Computed maximum shift of a host atom, outward shift of the neighbours and defect formation energy for a set of point defects in crystals that contain nitrogen

Below are 9 point defects in crystals that contain nitrogen with their maximum shift of a host atom, outward shift of the neighbours and defect formation energy. Every value comes from an r2SCAN+rVV10 calculation in the unnamed plane-wave code.

| crystal | crystal structure | defect | max. shift of a host atom (Å) | mean outward shift of neighbours (Å) | defect formation energy (eV) |
|---|---|---|---|---|---|
| Mg6Zn2BN | P4/mmm | B vacancy, cell of 39 atoms | 0.14 | -0.03 | -1.9 |
| Sr6AlGaN6 | P-6 | N vacancy (next to 1 Ga), cell of 27 atoms | 0.27 | -0.08 | 1.8 |
| ZrHfN2 | P4/mmm | N vacancy (next to 4 Hf and 2 Zr), +1% biaxial strain in the (001) plane, cell of 31 atoms | 0.08 | -0.02 | 3.5 |
| ZrTiN2 | P4/mmm | N vacancy (next to 2 Ti and 4 Zr), cell of 31 atoms | 0.09 | 0.03 | 3.7 |
| Hf3ZnN | Cmcm | Hf vacancy (14-fold site), cell of 29 atoms | 0.16 | 0.05 | 3.8 |
| AlIn3P3N | Amm2 | In vacancy (next to 2 N and 2 P), cell of 31 atoms | 0.59 | 0.21 | 4.6 |
| Sc2InN3 | P-3m1 | In vacancy, cell of 47 atoms | 0.11 | 0.10 | 5.7 |
| BN | zinc blende | N vacancy, cell of 31 atoms | 0.05 | 0.05 | 5.8 |
| Ge2SiN4 | R3m | Ge vacancy (6-fold site), cell of 27 atoms | 0.16 | 0.12 | 7.1 |

The Ge vacancy in Ge2SiN4 has the highest defect formation energy in the table, 7.1 eV, and the B vacancy in Mg6Zn2BN has the lowest, at -1.9 eV. Crystals with a higher defect formation energy mostly have a larger outward shift of the neighbours as well. The N vacancy in BN and the In vacancy in AlIn3P3N go against the tendency. With 5.8 eV against 4.6 eV, the defect formation energy of the N vacancy in BN is higher, while its outward shift of the neighbours, 0.05 Å, is smaller than that of the In vacancy in AlIn3P3N, 0.21 Å. All defects are taken as neutral. Their energies are given for atoms exchanged with the pure elements.